Computed ionisation energy, layer spacing and mean nearest-neighbour distance, sheets that contain sulfur

This table gives calculated ionisation energy, layer spacing and mean nearest-neighbour distance of 15 sheets that contain sulfur. The calculations were done with LDA in SIESTA.

```
crystal                  form  ionisation energy (eV)  layer spacing (Å)  mean nearest-neighbour distance (Å)
ZrHf2S6              2 layers                   6.398             5.6353                               2.5131
PtSnSe2S2            2 layers                   5.755             5.3345                               2.4625
HfS3                 2 layers                   5.886             8.6621                               2.3333
Cu2WS4               2 layers                   5.873             4.7776                               2.2442
MoS2       parallel, S over S                   5.980             6.6989                               2.3891
Mo2Se3S              2 layers                   5.077             6.2770                               2.4568
TiSn2S6              2 layers                   6.381             5.5463                               2.4851
ZrS2                 2 layers                   6.332             5.6103                               2.5354
WS2                  4 layers                   5.327             5.9929                               2.3943
SnSeS                2 layers                   6.224             5.7231                               2.6340
HfS2                 4 layers                   6.353             5.6436                               2.5115
SnS2                 3 layers                   6.513             5.5500                               2.5809
WMoS4                2 layers                   5.567             5.9457                               2.3891
CrSBr                2 layers                   5.560             7.8252                               2.3828
InS                  2 layers                   6.077             7.8463                               2.5154
```

The ionisation energy ranges from 5.077 eV for Mo2Se3S to 6.513 eV for SnS2. Mean nearest-neighbour distance and ionisation energy mostly change together, with larger mean nearest-neighbour distances going along with higher ionisation energies.

Mo2Se3S and HfS3 go against this. Mo2Se3S has the larger mean nearest-neighbour distance (2.4568 Å against 2.3333 Å), yet its ionisation energy, 5.077 eV, is lower than that of HfS3, 5.886 eV. The 3 crystals that contain molybdenum have a mean ionisation energy of 5.541 eV, the others one of 6.057 eV.